Crystals with the Heusler structure, calculated lattice parameter a and Fermi velocity

For 7 crystals with the Heusler structure, lattice parameter a and Fermi velocity were calculated with PBEsol using VASP. The results are listed below.

\begin{tabular}{lrr}
\hline
crystal & a (Å) & mean Fermi velocity (×10⁵ m/s) \\
\hline
LiTa2Mo & 6.34 & 4.12 \\
LiZn2Pt & 6.01 & 10.14 \\
CdRh2Sn & 6.37 & 3.79 \\
Cu2AuSn & 6.27 & 11.01 \\
Ni2AuGe & 5.92 & 5.82 \\
MgCo2Si & 5.64 & 2.75 \\
TiZn2Pd & 6.09 & 3.11 \\
\hline
\end{tabular}

In this table, lattice parameter a and Fermi velocity show no clear relation. At the top of the Fermi velocity range is Cu2AuSn with 11.01 ×10⁵ m/s. At the bottom is MgCo2Si with 2.75 ×10⁵ m/s.